# Computed Drude plasma energy and product of resistivity and mean free path for a set of crystals that contain molybdenum

The following table reports calculated Drude plasma energy and product of resistivity and mean free path for 15 crystals that contain molybdenum, obtained with PBEsol in the unnamed plane-wave code.

<table>
<tr><th>crystal</th><th>structure</th><th>Drude plasma energy (eV)</th><th>resistivity × mean free path (×10⁻¹⁶ Ω m²)</th></tr>
<tr><td>NbMo</td><td>Cmmm</td><td>8.31</td><td>6.3</td></tr>
<tr><td>Mo2C</td><td>Pnnm</td><td>6.09</td><td>7.6</td></tr>
<tr><td>TaWMo</td><td>P3m1</td><td>7.29</td><td>8.4</td></tr>
<tr><td>TaWMo2</td><td>Cmm2</td><td>6.93</td><td>9.0</td></tr>
<tr><td>HfWMoC2</td><td>R3m</td><td>4.83</td><td>9.1</td></tr>
<tr><td>TaMoC2</td><td>R3m</td><td>4.66</td><td>9.9</td></tr>
<tr><td>NbMoSi</td><td>Fmmm</td><td>4.26</td><td>10.5</td></tr>
<tr><td>Mo2N</td><td>rutile</td><td>4.09</td><td>10.8</td></tr>
<tr><td>CoCuAgMo</td><td>F-43m</td><td>3.22</td><td>11.0</td></tr>
<tr><td>CuPtMo2</td><td>Pmm2</td><td>4.59</td><td>11.8</td></tr>
<tr><td>Ti2AlMo</td><td>P4/mmm</td><td>4.21</td><td>11.8</td></tr>
<tr><td>VMoN2</td><td>P-6m2</td><td>4.35</td><td>11.8</td></tr>
<tr><td>Cu4Mo</td><td>I4/m</td><td>3.15</td><td>11.9</td></tr>
<tr><td>VMoN</td><td>Imma</td><td>3.60</td><td>14.2</td></tr>
<tr><td>MoSi2</td><td>I4/mmm</td><td>2.43</td><td>51.2</td></tr>
</table>

A larger product of resistivity and mean free path is, for most of the crystals, accompanied by a lower Drude plasma energy. Comparing CuPtMo2 and Mo2N shows a deviation from this behaviour, since CuPtMo2 combines a larger product of resistivity and mean free path (11.8 ×10⁻¹⁶ Ω m² against 10.8 ×10⁻¹⁶ Ω m²) with a Drude plasma energy that is higher (4.59 eV against 4.09 eV). Ti2AlMo and CoCuAgMo provide another counterexample, since Ti2AlMo combines the larger product of resistivity and mean free path of the two (11.8 ×10⁻¹⁶ Ω m² vs. 11.0 ×10⁻¹⁶ Ω m²) with a Drude plasma energy that is higher than that of CoCuAgMo (4.21 eV vs. 3.22 eV).